Using GPAW 26.7.0 with MS2, density, mean nearest-neighbour distance and band gap were computed for 10 crystals of space group P3m1, and these values make up the table below. Unlike the other columns, the mean atomic mass comes from the chemical formula, not from the calculations.

```json
[
  {"crystal": "Si5Pb", "density (g/cm³)": 4.24, "mean atomic mass (u)": 57.94, "mean nearest-neighbour distance (Å)": 2.39, "band gap (eV)": 0.00},
  {"crystal": "GaInAs2", "density (g/cm³)": 5.43, "mean atomic mass (u)": 83.60, "mean nearest-neighbour distance (Å)": 2.51, "band gap (eV)": 0.00},
  {"crystal": "CuPt", "density (g/cm³)": 16.08, "mean atomic mass (u)": 129.31, "mean nearest-neighbour distance (Å)": 2.58, "band gap (eV)": 0.00},
  {"crystal": "Cd2HgSeS2", "density (g/cm³)": 5.92, "mean atomic mass (u)": 94.75, "mean nearest-neighbour distance (Å)": 2.57, "band gap (eV)": 0.32},
  {"crystal": "Cd2TeS", "density (g/cm³)": 5.40, "mean atomic mass (u)": 96.12, "mean nearest-neighbour distance (Å)": 2.63, "band gap (eV)": 0.38},
  {"crystal": "InAlSb2", "density (g/cm³)": 5.05, "mean atomic mass (u)": 96.33, "mean nearest-neighbour distance (Å)": 2.71, "band gap (eV)": 0.81},
  {"crystal": "ScCuNF", "density (g/cm³)": 3.98, "mean atomic mass (u)": 35.38, "mean nearest-neighbour distance (Å)": 1.94, "band gap (eV)": 0.94},
  {"crystal": "Ga2AsP", "density (g/cm³)": 4.67, "mean atomic mass (u)": 61.34, "mean nearest-neighbour distance (Å)": 2.40, "band gap (eV)": 1.26},
  {"crystal": "YScN2", "density (g/cm³)": 4.39, "mean atomic mass (u)": 40.47, "mean nearest-neighbour distance (Å)": 2.21, "band gap (eV)": 1.31},
  {"crystal": "Al2AsP", "density (g/cm³)": 3.06, "mean atomic mass (u)": 39.96, "mean nearest-neighbour distance (Å)": 2.40, "band gap (eV)": 2.11}
]
```

At the top of the range stands CuPt, with a density of 16.08 g/cm³. At the bottom stands Al2AsP, with 3.06 g/cm³. Next, set mean atomic mass against density. On the whole, the crystals with a higher mean atomic mass are those with a higher density. Compare InAlSb2 with GaInAs2. With 96.33 u against 83.60 u, InAlSb2 has the higher mean atomic mass, and still its density is lower: 5.05 g/cm³ against 5.43 g/cm³. Comparing InAlSb2 with GaInAs2, we see that InAlSb2 has the heavier atoms and yet the lower density. This follows from the room they take up, 31.678 Å³ per atom against 25.563 Å³, because density is mean atomic mass over volume per atom.